We calculated the density and volume per atom of 15 crystals that contain calcium with SevenNet-0 in SevenNet 0.13.0 and give the results in the table. The mean atomic mass is not a calculated result. It follows directly from the formula.

\begin{tabular}{lrrrr}
\hline
crystal & structure & density (g/cm³) & volume per atom (Å³) & mean atomic mass (u) \\
\hline
CaLi2MgP2O8 & P-3 & 2.961 & 10.74 & 19 \\
SrCa5GeSnO2 & Amm2 & 3.710 & 22.89 & 51 \\
SrCaZrSnO6 & P4mm & 5.027 & 14.32 & 43 \\
Ca2ZrHfO6 & Fm-3m & 5.243 & 14.12 & 45 \\
CaMgO2 & P4/mmm & 3.315 & 12.07 & 24 \\
CaSO4 & Pmn2\_1 & 2.753 & 13.69 & 23 \\
CaMoO4 & I4\_1/a & 4.085 & 13.55 & 33 \\
SrCaTi2O6 & P4/mmm & 4.414 & 12.02 & 32 \\
BaCaSi4 & C222\_1 & 3.411 & 23.51 & 48 \\
Na3CaLuSe4 & P-43m & 3.587 & 30.85 & 67 \\
BaCaZrHfO6 & Pm & 6.182 & 14.59 & 54 \\
CaZn2Cu3 & Cmmm & 6.197 & 16.14 & 60 \\
BaCaO4 & Cmmm & 4.411 & 15.15 & 40 \\
CaMg7O2F12 & Pm & 3.112 & 11.40 & 21 \\
Ca2ZrTiO6 & Fm-3m & 4.021 & 13.02 & 32 \\
\hline
\end{tabular}

Of the crystals in the table, Na3CaLuSe4 has the largest volume per atom, 30.85 Å³, and CaLi2MgP2O8 the smallest, 10.74 Å³. In most cases a crystal whose mean atomic mass is higher than another's also has a volume per atom that is larger. One case against the tendency: SrCaTi2O6 has a mean atomic mass of 32 u and CaSO4 one of 23 u, but the volume per atom of SrCaTi2O6 (12.02 Å³) is smaller than that of CaSO4 (13.69 Å³). The tendency also breaks for Ca2ZrHfO6 and BaCaO4. The mean atomic mass is higher for Ca2ZrHfO6 (45 u) than for BaCaO4 (40 u), yet the volume per atom is smaller for Ca2ZrHfO6 (14.12 Å³) than for BaCaO4 (15.15 Å³).